Calculated electron affinity, ionisation energy and minimum direct gap of films that contain hafnium

Using LDA as implemented in GPAW, the electron affinity, ionisation energy and minimum direct gap were computed for 7 films that contain hafnium. The table summarizes these values. The atomic positions and cell shapes were optimized in advance with another method, r2SCAN.

<table>
<tr><th>crystal</th><th>crystal structure</th><th>film</th><th>electron affinity (eV)</th><th>ionisation energy (eV)</th><th>minimum direct gap (eV)</th></tr>
<tr><td>MgHf2O5(001)</td><td>Cmcm</td><td>10.4 Å</td><td>2.17</td><td>5.7</td><td>3.799</td></tr>
<tr><td>HfO2(110)</td><td>I4_1/amd</td><td>8.4 Å</td><td>2.86</td><td>6.6</td><td>3.793</td></tr>
<tr><td>ZrHfO4(010)</td><td>Pmmn</td><td>3.6 Å</td><td>3.13</td><td>6.6</td><td>3.562</td></tr>
<tr><td>ZrHfC2(10-10)</td><td>R-3m</td><td>3.8 Å</td><td>3.64</td><td>3.9</td><td>0.406</td></tr>
<tr><td>HfSnS4(110)</td><td>Imma</td><td>10.3 Å</td><td>5.38</td><td>6.4</td><td>1.040</td></tr>
<tr><td>HfTiSe4(010)</td><td>P2_1/m</td><td>7.7 Å</td><td>5.43</td><td>6.2</td><td>0.832</td></tr>
<tr><td>HfSnO4(100)</td><td>Cmmm</td><td>10.2 Å</td><td>6.47</td><td>7.6</td><td>1.172</td></tr>
</table>

Of all the entries, MgHf2O5(001) shows the smallest electron affinity and HfSnO4(100) the largest, with values of 2.17 eV and 6.47 eV respectively. In general, the electron affinity is smaller where the minimum direct gap is larger, with some exceptions. The comparison of HfSnO4(100) with ZrHfC2(10-10) runs against this pattern. Although HfSnO4(100) has a larger minimum direct gap (1.172 eV versus 0.406 eV), its electron affinity of 6.47 eV is larger than that of ZrHfC2(10-10) (3.64 eV).